Change in volume per atom, distance to the site's neighbours and maximum gap near the Fermi level of point defects in crystals that contain silicon

The table below lists the change in volume per atom, distance to the site's neighbours and maximum gap near the Fermi level of 8 point defects in crystals that contain silicon, as calculated with PBEsol in VASP 6.6.1.

```
crystal,crystal structure,defect,change in volume (%),mean distance to neighbours (Å),max. gap near the Fermi level (eV)
MgSiO3,R-3,"Bi-doped, cell of 40 atoms",5.23,2.44,3.374
Si5Ge,P2/m,"Al-doped, cell of 24 atoms",0.58,2.43,0.210
SiC,zinc blende,"As-doped, cell of 54 atoms",2.63,2.20,1.002
SiGe4SnN8,C2/m,6.25% C,0.90,2.03,0.968
Mg2TiSiO6,R3,"Nb-doped, cell of 40 atoms",1.36,2.01,3.443
Si3SnC4,Amm2,"N-doped, cell of 32 atoms",-0.74,1.98,0.894
SiO2,Pna2_1,12.5% Sb,4.48,1.97,3.369
TiSiGe2N4O2,P1,8.33% C,1.05,1.91,1.506
```

The table shows a broad tendency for the maximum gap near the Fermi level to follow the change in volume per atom: where the change in volume per atom is larger, the maximum gap near the Fermi level is usually larger too. SiO2 with 12.5% Sb departs from this tendency. Its change in volume per atom is larger than that of Nb-doped Mg2TiSiO6 (4.48 % against 1.36 %), yet its maximum gap near the Fermi level is smaller (3.369 eV against 3.443 eV). At the extremes of the table are Bi-doped MgSiO3, whose change in volume per atom of 5.23 % is the largest change in volume per atom listed, and N-doped Si3SnC4, whose change in volume per atom of -0.74 % is the smallest change in volume per atom.